This section reports the work function, surface energy and density of states near the Fermi level of 17 films that contain copper. The values were computed at the PBEsol level using the unnamed plane-wave code.

```
crystal          crystal structure    film  work function (eV)  surface energy (J/m²)  DOS within 0.2 eV of the Fermi level (states/eV per atom)
CuWO4(010)                    P2/c   5.5 Å                6.63                   0.32                                                        0.2
CuSe(110)              zinc blende   5.7 Å                5.64                   0.58                                                        1.3
NiCu5(100)                    C2/m   6.1 Å                5.01                   1.70                                                        0.5
MgZnCuO3(11-20)               P3m1   9.6 Å                4.95                   1.04                                                        0.5
CoCu4(100)                    C2/m   3.6 Å                4.85                   2.05                                                        0.9
CoCu3(001)                    C2/c   7.0 Å                4.72                   2.14                                                        0.9
CoCuGe2(100)                Pmn2_1   3.5 Å                4.71                   1.42                                                        1.0
Al5Cu3Ru2(110)                C2/m  11.9 Å                4.56                   1.93                                                        0.4
CuAg2Sn(010)                    Pm  11.5 Å                4.55                   0.84                                                        0.3
Al2Cu(010)                    Cmcm   5.8 Å                4.49                   1.30                                                        0.5
TaAlCu2(110)                P4/mmm  10.1 Å                4.44                   2.03                                                        0.6
CuAu5Sn6(10-10)              P-3m1   3.7 Å                4.40                   0.64                                                        0.6
YCu2Si2(100)                I4/mmm   5.9 Å                4.28                   1.86                                                        0.6
Cu2Sn3(0001)              P6_3/mmc  18.8 Å                4.27                   0.71                                                        0.4
MgAl2Cu(001)                  Cmcm  10.6 Å                4.20                   1.59                                                        0.5
Hf2Cu(001)                  I4/mmm   5.5 Å                3.90                   2.67                                                        2.3
BaCu4As2(10-10)               R-3m   4.8 Å                3.71                   1.03                                                        0.6
```

The work function ranges from 3.71 eV for BaCu4As2(10-10) to 6.63 eV for CuWO4(010). No clear trend connects the surface energy with the work function here. With surface energies of 1.04 J/m² and 1.03 J/m², MgZnCuO3(11-20) and BaCu4As2(10-10) are close in surface energy. In work function they are far apart, at 4.95 eV and 3.71 eV.